Calculations were carried out with SIESTA 5.4.2 at the vdW-DF-cx level for 9 crystals that contain magnesium. The minimum direct gap, volume per atom and density obtained are listed below. Unlike the other quantities, the mean atomic mass follows from the composition alone and was not obtained from the calculations.

| crystal | structure | mean atomic mass (u) | minimum direct gap (eV) | volume per atom (Å³) | density (g/cm³) |
|---|---|---|---|---|---|
| KMgH3 | cubic perovskite | 13.3 | 4.6 | 13.2 | 1.7 |
| Mg2IBr3 | P3m1 | 69.2 | 3.2 | 29.2 | 3.9 |
| MgGeO3 | Cmcm | 29.0 | 2.3 | 9.5 | 5.1 |
| MgPbS2 | R3m | 73.9 | 1.7 | 28.7 | 4.3 |
| Mg2Zn5O7 | R3m | 34.8 | 1.2 | 12.0 | 4.8 |
| MgZn2Ge3O6 | P3m1 | 39.1 | 1.1 | 14.3 | 4.6 |
| Mg2ZnCdO4 | P3m1 | 36.3 | 0.8 | 13.3 | 4.5 |
| Mg2Cd3O5 | I-4m2 | 46.6 | 0.5 | 14.6 | 5.3 |
| MgHgSe2 | P3m1 | 95.7 | 0.4 | 28.7 | 5.5 |

Where the minimum direct gap is larger, the density is mostly lower. MgGeO3 goes against this: its minimum direct gap is larger than that of Mg2ZnCdO4 (2.3 eV against 0.8 eV), yet its density is higher (5.1 g/cm³ against 4.5 g/cm³).